The elastic constant C12, density of states near the Fermi level, basal-plane product of resistivity and mean free path and Fermi velocity listed here for 6 crystals that contain tin are calculated values. We obtained them with PBEsol in the unnamed code.

```
crystal,structure,C12 (GPa),DOS within 0.2 eV of the Fermi level (states/eV per atom),basal-plane product of resistivity and mean free path (×10⁻¹⁶ Ω m²),mean Fermi velocity (×10⁵ m/s)
SrGeSn,P-6m2,70.9,0.44,14.099,7.21
NiAuPdSn,P3m1,127.3,0.49,11.216,4.70
NiAuSnSb,P3m1,86.7,0.43,9.872,7.29
AgAu2Sn,P-6m2,102.6,0.51,9.414,7.57
CuAuSn2,P-3m1,82.5,0.32,8.987,11.32
InNiAuSn,P3m1,92.6,0.50,7.625,7.63
```

As a rule, the elastic constant C12 is higher where the density of states near the Fermi level is higher. This is a tendency, not a strict law. Compare SrGeSn with NiAuSnSb. Although SrGeSn has the higher density of states near the Fermi level (0.44 states/eV per atom, against 0.43 states/eV per atom), its elastic constant C12 of 70.9 GPa is lower than the 86.7 GPa of NiAuSnSb.